**Volume per atom, basal-plane Drude plasma energy and formation energy across crystals of space group I4mm**

Using the unnamed code with r2SCAN, we obtained the volume per atom, basal-plane Drude plasma energy and formation energy of 8 crystals of space group I4mm, listed in the table below.

| crystal | volume per atom (Å³) | basal-plane Drude plasma energy (eV) | formation energy (eV/atom) |
|---|---|---|---|
| WSiGe | 14.2 | 2.5 | −0.06 |
| HfWSi | 16.7 | 3.6 | −0.21 |
| BaAl3Cu | 22.0 | 5.4 | −0.24 |
| BaCuGe3 | 21.2 | 5.8 | −0.37 |
| SrNiGe3 | 19.0 | 5.1 | −0.46 |
| LaRhSi3 | 18.0 | 4.4 | −0.87 |
| Ti2MoCN2 | 9.9 | 7.5 | −1.14 |
| Zr2NbCN2 | 11.9 | 7.6 | −1.42 |

In most pairs of crystals, the one with the higher basal-plane Drude plasma energy has the lower formation energy. Compare BaAl3Cu and LaRhSi3: the basal-plane Drude plasma energy is 5.4 eV for BaAl3Cu and 4.4 eV for LaRhSi3, while the formation energy is −0.24 eV/atom and −0.87 eV/atom. Against the tendency, the formation energy of BaAl3Cu is higher. Of all entries, Zr2NbCN2 has the highest basal-plane Drude plasma energy, 7.6 eV, and WSiGe the lowest, 2.5 eV.